# Results for crystals that contain molybdenum: Poisson's ratio and band gap

This table contains Poisson's ratio and band gap of 10 crystals that contain molybdenum. The values come from rVV10 calculations run in the unnamed plane-wave code.

```
crystal          Poisson's ratio  band gap (eV)
Mo4Te7Se (P3m1)             0.23           0.36
WMoTe4 (Pmmn)               0.22           0.76
TaNbMo2S8 (Pm)              0.25           0.00
WMoSe6 (Amm2)               0.25           0.00
NbMo3S8 (Imm2)              0.26           0.00
WMo3Te8 (Imm2)              0.23           0.72
W3MoTe8 (P-6m2)             0.22           0.75
MoSe2 (R3m)                 0.25           0.80
NbMoS4 (C2/m)               0.28           0.00
TiMoTe4 (P-6m2)             0.28           0.00
```

Crystals with a higher Poisson's ratio tend to have a smaller band gap. MoSe2 and Mo4Te7Se do not follow this tendency. MoSe2 has the higher Poisson's ratio (0.25 against 0.23), but its band gap is larger (0.80 eV against 0.36 eV). Separating the 3 crystals that contain niobium from the others gives mean band gaps of 0.00 eV and 0.48 eV, respectively.